## Table of mean nearest-neighbour distance, maximum zone-centre phonon frequency without LO shift and density for crystals of space group I4_1/amd

For 11 crystals of space group I4_1/amd, we report the mean nearest-neighbour distance, maximum zone-centre phonon frequency without LO shift and density as obtained from calculations with PBE, run in SIESTA.

\begin{tabular}{lrrr}
\hline
crystal & mean nearest-neighbour distance (Å) & max. phonon at Γ, no LO shift (cm⁻¹) & density (g/cm³) \\
\hline
VInO4 & 1.803 & 879 & 4.9 \\
LuVO4 & 1.815 & 885 & 6.1 \\
TiO2 & 1.948 & 606 & 3.8 \\
HfO2 & 2.073 & 646 & 8.1 \\
YGaN2 & 2.081 & 602 & 6.1 \\
SnO2 & 2.112 & 688 & 5.7 \\
LiInO2 & 2.212 & 525 & 5.5 \\
YInN2 & 2.347 & 471 & 6.8 \\
HfS2 & 2.523 & 335 & 5.7 \\
SrSi2 & 2.636 & 418 & 3.4 \\
HfSe2 & 2.654 & 202 & 7.0 \\
\hline
\end{tabular}

Among the crystals listed, the largest mean nearest-neighbour distance belongs to HfSe2 (2.654 Å) and the smallest mean nearest-neighbour distance to VInO4 (1.803 Å). Across the table, crystals with a higher maximum zone-centre phonon frequency without LO shift tend to have a smaller mean nearest-neighbour distance, although the trend is not strict. One departure from this trend is SnO2: its maximum zone-centre phonon frequency without LO shift of 688 cm⁻¹ is higher than that of TiO2 (606 cm⁻¹), yet its mean nearest-neighbour distance, 2.112 Å, is larger than the 1.948 Å of TiO2.